Young's modulus, Poisson's ratio and elastic constant C13 calculated for crystals of three elements

The table below gives the Young's modulus, Poisson's ratio and elastic constant C13 of 14 crystals of three elements. All values were obtained from PET-OMAD-S calculations carried out in UPET.

```
crystal,structure,Young's modulus (GPa),Poisson's ratio,C13 (GPa)
AgAuI2,P3m1,17,0.43,33.60
Al2HgTe4,P-42m,38,0.30,21.30
Al2HgTe4,I-4,44,0.25,23.75
RbLaSe2,R-3m,44,0.28,20.95
Mg3HgS4,P-4m2,46,0.37,50.35
Mg4CdS5,I-4m2,47,0.36,50.35
Li3MgAl4,P-4m2,48,0.33,42.40
InGeB,P6_3/mmc,55,0.35,14.70
CuGeP2,I-42d,56,0.40,79.83
ZnSnAs2,I-42d,75,0.29,45.85
Co2PF,R-3m,101,0.41,126.19
YGa5N6,P-3m1,280,0.26,75.09
Zr2VN3,P-3m1,314,0.29,194.92
Zr2Nb3N5,R-3m,327,0.29,220.64
```

The elastic constant C13 and the Young's modulus broadly increase together across the table. The comparison of AgAuI2 with InGeB runs counter to this trend. Although AgAuI2 has the higher elastic constant C13 of the two (33.60 GPa against 14.70 GPa), its Young's modulus is lower (17 GPa against 55 GPa).

Zr2Nb3N5 shows the highest elastic constant C13 (220.64 GPa) and InGeB the lowest (14.70 GPa). Averaged over the 3 crystals that contain nitrogen, the elastic constant C13 is 163.55 GPa. For the other crystals the mean is 46.30 GPa.